We calculated the densities of states near the Fermi level of 13 crystals that contain aluminium. The method was PBEsol, and the program was FLEUR. The results are in the table. A prior relaxation with PBE supplied the crystal structures. We did not calculate the mean atomic mass. We read it off the chemical formula.

```
crystal     structure  DOS within 0.2 eV of the Fermi level (states/eV per atom)  mean atomic mass (u)
AlGaAsN           R3m                                                        0.1                  46.4
AlCu2Pt          R-3m                                                        0.3                  87.3
Al3Cu          P4/mmm                                                        0.3                  36.1
AlNi             Pnma                                                        0.4                  42.8
Al3Cu3Rh2       P-6m2                                                        0.4                  59.7
Al3CoNiRu        P3m1                                                        0.5                  49.9
Mn2Al4GaNi       Pmmm                                                        0.5                  43.3
TaAl          WC type                                                        0.5                 104.0
TiAl4            R-3m                                                        0.6                  31.2
AlNiPt           P3m1                                                        0.7                  93.6
Ti2AlGa          Pmmm                                                        0.8                  48.1
Ti2AlCu          Pmmm                                                        1.0                  46.6
AlCoNi2           R3m                                                        1.2                  50.8
```

The highest density of states near the Fermi level belonged to AlCoNi2. It came to 1.2 states/eV per atom. The lowest belonged to AlGaAsN, at 0.1 states/eV per atom. No clear pattern connected density of states near the Fermi level with mean atomic mass among these crystals. Among the crystals that contain titanium, 3 in all, the density of states near the Fermi level averaged 0.8 states/eV per atom. The remaining crystals averaged 0.5 states/eV per atom. These calculations did not show whether every crystal here can be made. Some exist only on paper.